## Formation energy, density of states near the Fermi level and mean nearest-neighbour distance of crystals of four elements, calculated values

For 13 crystals of four elements, we calculated the formation energy, density of states near the Fermi level and mean nearest-neighbour distance with PBE, using VASP 6.6.1. The results are given below. The column of mean atomic mass is determined by the formula, not by the calculations.

```json
[
  {"crystal": "Mg2NbGeO6 (R3)", "formation energy (eV/atom)": -2.3246, "mean atomic mass (u)": 31.0, "DOS within 0.2 eV of the Fermi level (states/eV per atom)": 0.46, "mean nearest-neighbour distance (Å)": 1.9546},
  {"crystal": "Zr2Hf2CN3 (R-3m)", "formation energy (eV/atom)": -1.5793, "mean atomic mass (u)": 74.2, "DOS within 0.2 eV of the Fermi level (states/eV per atom)": 0.30, "mean nearest-neighbour distance (Å)": 2.2729},
  {"crystal": "ZrHfCN (Cm)", "formation energy (eV/atom)": -1.4211, "mean atomic mass (u)": 73.9, "DOS within 0.2 eV of the Fermi level (states/eV per atom)": 0.24, "mean nearest-neighbour distance (Å)": 2.2963},
  {"crystal": "VCdSO2 (P4/mmm)", "formation energy (eV/atom)": -1.3757, "mean atomic mass (u)": 45.5, "DOS within 0.2 eV of the Fermi level (states/eV per atom)": 0.29, "mean nearest-neighbour distance (Å)": 2.1614},
  {"crystal": "Na4PBr2N (P3m1)", "formation energy (eV/atom)": -0.8350, "mean atomic mass (u)": 37.1, "DOS within 0.2 eV of the Fermi level (states/eV per atom)": 0.19, "mean nearest-neighbour distance (Å)": 2.5762},
  {"crystal": "Al2Ga2PN3 (P3m1)", "formation energy (eV/atom)": -0.6456, "mean atomic mass (u)": 33.3, "DOS within 0.2 eV of the Fermi level (states/eV per atom)": 0.05, "mean nearest-neighbour distance (Å)": 1.9988},
  {"crystal": "Cd2SnSeS2 (P3m1)", "formation energy (eV/atom)": -0.4337, "mean atomic mass (u)": 81.1, "DOS within 0.2 eV of the Fermi level (states/eV per atom)": 0.12, "mean nearest-neighbour distance (Å)": 2.6561},
  {"crystal": "LaMn2Ge2C (P4/mmm)", "formation energy (eV/atom)": -0.3805, "mean atomic mass (u)": 67.7, "DOS within 0.2 eV of the Fermi level (states/eV per atom)": 0.66, "mean nearest-neighbour distance (Å)": 2.2927},
  {"crystal": "PdPtBiSb (P3m1)", "formation energy (eV/atom)": -0.3513, "mean atomic mass (u)": 158.1, "DOS within 0.2 eV of the Fermi level (states/eV per atom)": 0.55, "mean nearest-neighbour distance (Å)": 2.7932},
  {"crystal": "HfNiSiGe (Pm)", "formation energy (eV/atom)": -0.3497, "mean atomic mass (u)": 84.5, "DOS within 0.2 eV of the Fermi level (states/eV per atom)": 0.52, "mean nearest-neighbour distance (Å)": 2.4688},
  {"crystal": "Na2CoNiAs2 (P-4m2)", "formation energy (eV/atom)": -0.3444, "mean atomic mass (u)": 52.2, "DOS within 0.2 eV of the Fermi level (states/eV per atom)": 0.67, "mean nearest-neighbour distance (Å)": 2.5893},
  {"crystal": "MgCuPI (P4/mmm)", "formation energy (eV/atom)": -0.0576, "mean atomic mass (u)": 61.4, "DOS within 0.2 eV of the Fermi level (states/eV per atom)": 0.62, "mean nearest-neighbour distance (Å)": 2.7412},
  {"crystal": "AlCoAgSb (Pmn2_1)", "formation energy (eV/atom)": 0.0220, "mean atomic mass (u)": 78.9, "DOS within 0.2 eV of the Fermi level (states/eV per atom)": 0.55, "mean nearest-neighbour distance (Å)": 2.5360}
]
```

Crystals with a higher formation energy tend to have a larger mean nearest-neighbour distance as well. Compared with PdPtBiSb, AlCoAgSb has a higher formation energy (0.0220 eV/atom against -0.3513 eV/atom) but a smaller mean nearest-neighbour distance (2.5360 Å against 2.7932 Å), contrary to the trend.